**Table of minimum direct gap and ionisation energy for films that contain indium**

The table lists 9 films that contain indium. For each, it gives the minimum direct gap and ionisation energy. The values were calculated with rSCAN in VASP. We did not relax the structures here. That had been done earlier with PBE.

| crystal | crystal structure | film | minimum direct gap (eV) | ionisation energy (eV) |
|---|---|---|---|---|
| In6BiSb3As2(11-20) | – | 7 Å, As at the surface | 0.62 | 4.960 |
| Al2InAs2P(100) | Imm2 | 6.1 Å | 0.93 | 5.589 |
| In2BiSb(11-20) | – | 7 Å, Bi at the surface | 0.42 | 4.612 |
| YInN2(100) | P4/nmm | 8.6 Å | 0.18 | 3.944 |
| In2Si2O7(110) | C2/m | 15.7 Å | 2.90 | 7.652 |
| InN(10-10) | wurtzite | 9.3 Å | 0.48 | 5.380 |
| Ga3In2As5(100) | Imm2 | 8.4 Å | 1.24 | 5.238 |
| KInTe2(101) | I4/mcm | 8.5 Å | 1.73 | 5.028 |
| GaInBiAs(11-20) | R3m | 8.9 Å | 0.69 | 4.689 |

A higher ionisation energy generally went with a larger minimum direct gap. This was a tendency, not a strict rule. Al2InAs2P(100) went against this. Its ionisation energy was higher than that of KInTe2(101) (5.589 eV against 5.028 eV). Yet its minimum direct gap was smaller: 0.93 eV against 1.73 eV.